This table holds calculated bulk modulus and volume per atom for 20 crystals that contain rhodium. The method was SevenNet-0, and the program was SevenNet.

\begin{tabular}{lrrr}
\hline
crystal & structure & bulk modulus (GPa) & volume per atom (Å³) \\
\hline
Ni3Rh & Cu3Au type & 242 & 11.8 \\
Al2CoRh & P4/mmm & 188 & 12.7 \\
Al6Ni3Rh2Ru & Pmm2 & 170 & 12.9 \\
Ni2RhMo & P3m1 & 265 & 13.2 \\
Al6Co2Pt2RhRu & I4mm & 189 & 13.3 \\
Ni2PtRh2Ru & C2/m & 257 & 13.3 \\
AlRh & CsCl type & 207 & 13.6 \\
TiTaCo2Rh2Ru2 & Pmmm & 236 & 13.7 \\
Fe2CoPt3Rh2 & Pmm2 & 203 & 13.8 \\
Al4AgRhRu2 & R-3m & 175 & 14.1 \\
Nb2Al5Cu2Rh5 & P4mm & 170 & 14.1 \\
PtRhMo2 & Pmm2 & 264 & 15.2 \\
RhW & WC type & 301 & 15.3 \\
AlCoRh & Pmmm & 136 & 16.1 \\
AlRhMo & Pmmm & 159 & 17.6 \\
LiLuRhSb & F-43m & 114 & 17.8 \\
LiYbRhSb & F-43m & 86 & 18.1 \\
CdRh2Ge2Pb & Cm & 98 & 18.7 \\
NaLuRhSb & F-43m & 88 & 19.6 \\
RhSb3 & Im-3 & 88 & 25.8 \\
\hline
\end{tabular}

In most cases, where the volume per atom is larger, the bulk modulus is lower. Not all pairs follow the trend. RhW has a larger volume per atom than Al6Ni3Rh2Ru (15.3 Å³ vs. 12.9 Å³). Its bulk modulus is higher, though: 301 GPa vs. 170 GPa.

PtRhMo2 and Al2CoRh are another exception. PtRhMo2 has the larger volume per atom, 15.2 Å³ against 12.7 Å³. Yet its bulk modulus is higher, 264 GPa against 188 GPa. Top of the range in bulk modulus: RhW, 301 GPa. Bottom: LiYbRhSb, 86 GPa.